**Crystals of space group P-6, elastic constant C13, elastic constant C12, elastic constant C33 and minimum optical phonon frequency**

For 8 crystals of space group P-6 I calculated the elastic constant C13, elastic constant C12, elastic constant C33 and minimum optical phonon frequency with PET-OMat-S, running the calculations in UPET. The table lists the results.

| crystal | C13 (GPa) | C12 (GPa) | C33 (GPa) | min. optical phonon at Γ (cm⁻¹) |
|---|---|---|---|---|
| Ba2FeTe3 | 11 | 26.24 | 20.53 | -26.47 |
| Si3Ge3P8 | 41 | 50.31 | 96.52 | -133.68 |
| Ca3Ag3BiP2 | 34 | 37.23 | 98.03 | 56.43 |
| Ca3Ag3SbP2 | 36 | 38.94 | 100.13 | 58.86 |
| Ca3Ag3AsP2 | 38 | 39.59 | 112.59 | 67.26 |
| Mn3Ru3AsP2 | 125 | 124.89 | 238.22 | 110.36 |
| CdW6PbSe6 | 33 | 19.71 | 239.93 | 32.14 |
| ZrTa2N3 | 142 | 185.28 | 575.40 | 152.19 |

Most crystals with a higher minimum optical phonon frequency also come out with a higher elastic constant C33. Compare Ca3Ag3SbP2 with CdW6PbSe6. With 58.86 cm⁻¹ against 32.14 cm⁻¹, Ca3Ag3SbP2 has a higher minimum optical phonon frequency, yet its elastic constant C33 of 100.13 GPa is lower than the 239.93 GPa of CdW6PbSe6. Replacing one element by the next one down its group lowers the minimum optical phonon frequency each time: Ca3Ag3AsP2 67.26 cm⁻¹, Ca3Ag3SbP2 58.86 cm⁻¹, Ca3Ag3BiP2 56.43 cm⁻¹. In this table, a negative frequency stands for an imaginary one. An imaginary frequency means that the structure is not stable in this form. These results do not establish that all of the crystals can be produced. Some of them have so far only been described on paper.